## Elastic constant C11 and shear modulus for crystals that contain nitrogen

For 8 crystals that contain nitrogen, the elastic constant C11 and shear modulus were calculated in UPET with PET-OMat-S. The results are tabulated here.

| crystal | C11 (GPa) | shear modulus (GPa) |
|---|---|---|
| NbMoN2 (P4/mmm) | 404 | 80 |
| Sc2GaN3 (P-3m1) | 380 | 90 |
| AlB3P2N2 (P3m1) | 318 | 98 |
| Y6ScInN8 (R-3m) | 311 | 104 |
| Zr3Hf3N8 (R-3m) | 310 | 73 |
| Zr2NCl (P-6m2) | 256 | 80 |
| Zr4Sn2CN (P-3m1) | 208 | 71 |
| InSbAsN (P3m1) | 77 | 11 |

- In most cases, the elastic constant C11 is higher where the shear modulus is higher.
- One case against the trend: for Y6ScInN8 the shear modulus is 104 GPa and the elastic constant C11 is 311 GPa, for NbMoN2 the shear modulus is 80 GPa and the elastic constant C11 is 404 GPa. The higher shear modulus here comes with the lower elastic constant C11.
- For Y6ScInN8 the shear modulus is 104 GPa, the highest shear modulus listed. For InSbAsN it is 11 GPa, the lowest shear modulus listed.